This table covers 7 point defects in crystals that contain strontium. Listed are density of states near the Fermi level and change in volume per atom, calculated at the PBEsol level with VASP.

| crystal | crystal structure | defect | DOS within 0.4 eV of the Fermi level (states/eV per atom) | change in volume (%) |
|---|---|---|---|---|
| SrCuSb | P6_3/mmc | As-doped, cell of 24 atoms | 0.243 | −1.675 |
| SrZn13 | Fm-3c | Mg-doped, cell of 28 atoms | 0.163 | 1.609 |
| SrAg2Si2 | I4/mmm | 25% Cu | 0.321 | −3.322 |
| SrIrP | P2_13 | 12.5% As | 0.250 | 1.218 |
| Sr2N | R-3m | 8.33% B | 0.454 | 1.925 |
| SrInCdSb2 | P3m1 | 25% Sn | 0.243 | −0.781 |
| SrPd2Ge2 | I4/mmm | 25% As | 0.532 | −0.245 |

At the top of the change in volume per atom range is Sr2N with 8.33% B with 1.925 %. At the bottom is SrAg2Si2 with 25% Cu with −3.322 %. The data show no consistent pattern between density of states near the Fermi level and change in volume per atom.